# Computed minimum direct gap and electron affinity for a set of films with (010) faces

The following table contains the calculated minimum direct gap and electron affinity for 12 films with (010) faces. All values were obtained with PBEsol+D3(BJ) in GPAW 26.7.0. These calculations were performed on structures previously relaxed with r2SCAN.

```
crystal             crystal structure    film  minimum direct gap (eV)  electron affinity (eV)
CsBaI3(010)                      Pnma  10.5 Å                      3.6                   2.242
Ag4TeSe(010)                       Pc   4.3 Å                      1.4                   3.716
AlIn2P3(010)                       Cc  10.5 Å                      1.4                   3.905
Mg2Zn4Te3S3(010)                   Cm  18.5 Å                      1.3                   4.029
Ga6As5P(010)                       Cm  17.9 Å                      1.0                   4.115
LiInSe2(010)                   Pna2_1   8.4 Å                      1.9                   4.129
Al3GaIn2As3P3(010)                 Cm  18.2 Å                      1.3                   4.180
NaNO2(010)                       Imm2  13.5 Å                      2.0                   4.373
Cd3Te2Se(010)                    Imm2  20.2 Å                      0.9                   4.466
ZnCdSeS(010)                   Pmc2_1  21.1 Å                      1.2                   4.477
AlGa2As2P(010)                     Cm   5.9 Å                      0.7                   4.970
Ge2SnN4(010)                   P2_1/m   8.0 Å                      0.3                   5.542
```

Among these crystals, the minimum direct gap reached its maximum of 3.6 eV for CsBaI3(010) and its minimum of 0.3 eV for Ge2SnN4(010). On the whole, the minimum direct gap and the electron affinity moved in opposite directions: crystals whose minimum direct gap was larger mostly had a smaller electron affinity. For NaNO2(010) and Mg2Zn4Te3S3(010), the relation was reversed: NaNO2(010) had the larger minimum direct gap (2.0 eV, compared with 1.3 eV), yet its electron affinity (4.373 eV) was larger than that of Mg2Zn4Te3S3(010) (4.029 eV).